This table holds 8 crystals of two elements. The maximum atomic spin moment and degree of spin polarisation near the Fermi level shown for each were calculated with v2-sregTM in VASP. All calculations start from structures relaxed with another method, r2SCAN.

| crystal | max. spin moment of an atom (μB) | degree of spin polarisation (%) |
|---|---|---|
| Ti2Cu3 (I4/mmm) | 0.4 | 17 |
| Ni2Rh7 (P-31m) | 0.7 | 7 |
| NiPt (P4/mmm) | 0.8 | 55 |
| MnGa4 (Im-3m) | 0.9 | 57 |
| VO2 (rutile) | 1.1 | 100 |
| Co7Ni2 (P-31m) | 1.8 | 71 |
| Fe7Ni2 (P-31m) | 2.7 | 64 |
| Fe3Pt (Cu3Au type) | 2.8 | 72 |

Of all entries, VO2 has the highest degree of spin polarisation near the Fermi level, at 100 %, and Ni2Rh7 the lowest, at 7 %. As a rule, where the degree of spin polarisation near the Fermi level is higher, the maximum atomic spin moment is larger too. Not every pair fits. The maximum atomic spin moment of VO2 is smaller than that of Fe7Ni2 (1.1 μB against 2.7 μB), although the degree of spin polarisation near the Fermi level of VO2 is higher (100 % against 64 %). Co7Ni2 and Fe3Pt have nearly the same degree of spin polarisation near the Fermi level (71 % and 72 %) but clearly different maximum atomic spin moments (1.8 μB and 2.8 μB).